For 8 crystals of the CsCl type, the table gives the density, lattice parameter a, bulk modulus and density of states near the Fermi level, as calculated with RPBE in VASP 6.6.1.

| crystal | density (g/cm³) | a (Å) | bulk modulus (GPa) | DOS within 0.2 eV of the Fermi level (states/eV per atom) |
|---|---|---|---|---|
| RuSi | 8.367 | 2.948 | 248.65 | 0.1 |
| ZnCu | 7.880 | 3.006 | 100.90 | 0.3 |
| AlRu | 7.725 | 3.019 | 196.47 | 0.8 |
| TiRu | 8.306 | 3.099 | 204.62 | 0.3 |
| PtSi | 12.545 | 3.091 | 176.31 | 0.4 |
| AlCo | 6.021 | 2.872 | 169.28 | 0.4 |
| ZnAu | 13.021 | 3.222 | 102.08 | 0.2 |
| NiSi | 6.188 | 2.856 | 163.03 | 0.3 |

Density and lattice parameter a mostly rise together: a higher density usually means a larger lattice parameter a. This does not hold for RuSi and AlRu. The density of RuSi, 8.367 g/cm³, exceeds the 7.725 g/cm³ of AlRu, but the lattice parameter a of RuSi is smaller: 2.948 Å against 3.019 Å.

RPBE: volumes usually slightly too large, densities slightly too low.